# Table of c-axis lattice thermal conductivity at 300 K and Grüneisen parameter for crystals of space group P-3m1

We calculate the c-axis lattice thermal conductivity at 300 K and Grüneisen parameter of 8 crystals of space group P-3m1 with PBEsol, using VASP 6.6.1, and collect the results below.

\begin{tabular}{lrr}
\hline
crystal & c-axis lattice thermal conductivity at 300 K (W/(m K)) & Grüneisen parameter at 300 K \\
\hline
CaMg2N2 & 11.6 & 1.49 \\
CaBe2As2 & 15.2 & 1.22 \\
BaCd2As2 & 2.4 & 1.46 \\
SrCd2As2 & 2.2 & 1.44 \\
Al2GaN3 & 16.9 & 1.84 \\
La2SeO2 & 9.2 & 1.57 \\
SrCd2P2 & 3.3 & 1.44 \\
CaCd2As2 & 2.0 & 1.50 \\
\hline
\end{tabular}

Al2GaN3 has the largest Grüneisen parameter in the table, at 1.84, and CaBe2As2 the smallest, at 1.22. The table shows no clear relation between the Grüneisen parameter and the c-axis lattice thermal conductivity at 300 K. Moving one element down its group, the Grüneisen parameter shows no steady trend: CaCd2As2 1.50, SrCd2As2 1.44, BaCd2As2 1.46.